**Computed Grüneisen parameter, lattice parameter c, density and basal-plane thermal expansion coefficient at 300 K of crystals of the CdI2 type**

We calculated Grüneisen parameter, lattice parameter c, density and basal-plane thermal expansion coefficient at 300 K for 9 crystals of the CdI2 type. The method was PET-OMAD-S. The program was UPET. The results are listed below.

| crystal | Grüneisen parameter at 300 K | c (Å) | density (g/cm³) | basal-plane thermal expansion coefficient at 300 K (×10⁻⁶/K) |
|---|---|---|---|---|
| IrRu2 | 2.38 | 6.566 | 16.067 | 7 |
| PtRu2 | 2.30 | 6.651 | 15.811 | 8 |
| Ta2C | 1.52 | 4.901 | 15.233 | 6 |
| Ag2O | 1.48 | 4.974 | 9.381 | -9 |
| Ag2F | 2.22 | 5.734 | 9.063 | 27 |
| BaGe2 | 1.67 | 5.283 | 5.807 | 23 |
| SrGe2 | 1.09 | 5.072 | 5.226 | 40 |
| CaGe2 | 1.19 | 4.868 | 4.566 | 17 |
| BaSi2 | 1.02 | 5.223 | 4.358 | 11 |

Where the Grüneisen parameter is larger, the density is usually higher too. Ag2F and Ta2C run against this tendency. The Grüneisen parameter of Ag2F is larger, at 2.22 against 1.52. Yet its density is lower, at 9.063 g/cm³ against 15.233 g/cm³. In CaGe2 4.566 g/cm³, SrGe2 5.226 g/cm³, BaGe2 5.807 g/cm³, one element goes down its group of the periodic table. The density increases steadily along the series. The density ranges from 4.358 g/cm³ for BaSi2 to 16.067 g/cm³ for IrRu2.